Calculated band gaps of crystals that contain chlorine

Calculations with PBE+SOC in Elk provide the band gaps of the 6 crystals that contain chlorine gathered in the table below. All structures had first been relaxed with r2SCAN, and the present calculations were carried out on these relaxed structures. Unlike the other columns, the mean atomic mass requires no calculation of this kind, since it is fixed by the formula alone.

```
crystal  mean atomic mass (u)  band gap (eV)
RbCl                    60.46           4.92
NaCl                    29.22           5.15
KCl                     37.27           5.16
TlCl                   119.91           2.33
LiCl                    21.20           6.41
InCl                    75.13           1.41
```

Of the crystals listed, LiCl has the largest band gap, 6.41 eV, and InCl the smallest, at 1.41 eV. A tendency can be seen between the two properties, in that a higher mean atomic mass usually comes with a smaller band gap. A departure from this tendency is seen for KCl and NaCl. Of the two, KCl has the higher mean atomic mass, 37.27 u compared with 29.22 u, whereas its band gap, 5.16 eV, is larger than the 5.15 eV of NaCl.